For this exercise, the lattice parameter a, density and minimum direct gap of 7 crystals of space group P4/mmm were calculated with LDA+U, using SIESTA, and collected in the table below. A note on the mass column. No calculation is needed for it. It comes from the chemical formula alone.

```
crystal	mean atomic mass (u)	a (Å)	density (g/cm³)	minimum direct gap (eV)
SrTi2SnO6	39.8	3.8844	5.632	1.9
ZrTiPb2O6	64.9	4.0339	8.296	2.0
Ca2ZrTiO6	31.5	3.9673	4.224	2.3
Ba2ZrTiO6	51.0	4.0740	6.307	2.3
BaSrTi2O6	41.7	3.9225	5.738	2.3
Sr2ZrTiO6	41.0	4.0079	5.334	2.4
BaSr2Ti3O9	40.0	3.9111	5.556	2.5
```

A rough rule holds in this set. A larger lattice parameter a tends to come with a higher mean atomic mass. Treat it as a tendency only. Not every pair follows the trend. For Ca2ZrTiO6 the lattice parameter a is 3.9673 Å and the mean atomic mass is 31.5 u. For BaSr2Ti3O9 they are 3.9111 Å and 40.0 u. So Ca2ZrTiO6 has the larger lattice parameter a, but its mean atomic mass is lower.